Computed substitution energy and density of states near the Fermi level for a set of point defects in crystals that contain silicon

For 21 point defects in crystals that contain silicon, the table gives the substitution energy and density of states near the Fermi level as calculated with PBEsol. The calculations were run in VASP.

| crystal | crystal structure | defect | substitution energy (eV) | DOS within 0.4 eV of the Fermi level (states/eV per atom) |
|---|---|---|---|---|
| W2MoSi5Ge | Cm | Pb-doped, cell of 36 atoms | 3.0 | 0.155 |
| WSi2 | I4/mmm | V-doped, cell of 27 atoms | -0.4 | 0.177 |
| W4Si5Ge3 | Cm | Mo-doped, cell of 36 atoms | -0.6 | 0.177 |
| Si5C3 | Pm | As-doped, cell of 32 atoms | 0.7 | 0.180 |
| W3MoSi8 | P2/m | Ta-doped, cell of 24 atoms | -0.1 | 0.187 |
| Pt2MoSi3 | Pmc2_1 | Ga-doped, cell of 24 atoms | 0.3 | 0.202 |
| WSiGe | I4mm | Bi-doped, cell of 27 atoms | 3.1 | 0.227 |
| HfSiO | P4/nmm | Se-doped, cell of 24 atoms | 3.9 | 0.239 |
| Pt2Si3Sn2C3 | P3m1 | B-doped, cell of 40 atoms | 0.4 | 0.242 |
| ZrTiMoSi6 | P2 | Na-doped, cell of 36 atoms | 4.2 | 0.343 |
| TiSi2 | Fddd | Hf-doped, cell of 36 atoms | 0.4 | 0.355 |
| Co3PdSi4 | R3 | Ga-doped, cell of 32 atoms | 3.3 | 0.386 |
| SiSn | Ama2 | As-doped, cell of 32 atoms | -0.4 | 0.406 |
| CaSi | Cmcm | Ga-doped, cell of 32 atoms | 0.1 | 0.415 |
| CoSi2 | I4/mmm | Ni-doped, −0.8% biaxial strain in the (001) plane, cell of 24 atoms | 1.2 | 0.422 |
| Pd2Si | antifluorite | Ga-doped, cell of 24 atoms | 0.3 | 0.442 |
| Si7Ge | R-3m | Mg-doped, cell of 32 atoms | 0.2 | 0.493 |
| NiSiAs | half-Heusler | Sn-doped, cell of 24 atoms | 0.4 | 0.538 |
| Ti3Co3Si2Ge | P-6 | Ga-doped, cell of 27 atoms | 1.3 | 0.751 |
| ThCr2Si2 | I4/mmm | Hf-doped, cell of 25 atoms | 0.8 | 0.812 |
| Fe2Si | I4/mmm | Ga-doped, cell of 27 atoms | 1.0 | 0.887 |

The values in the table do not show any clear tendency linking the substitution energy with the density of states near the Fermi level. The two ends of the density of states near the Fermi level column are Ga-doped Fe2Si, whose value of 0.887 states/eV per atom is the highest, and Pb-doped W2MoSi5Ge, whose value of 0.155 states/eV per atom is the lowest. If only the 5 crystals that contain tungsten are considered, the mean density of states near the Fermi level is 0.185 states/eV per atom. The remaining crystals give a mean of 0.445 states/eV per atom.

The defect energies are given for neutral defects, with atoms exchanged with the pure elements.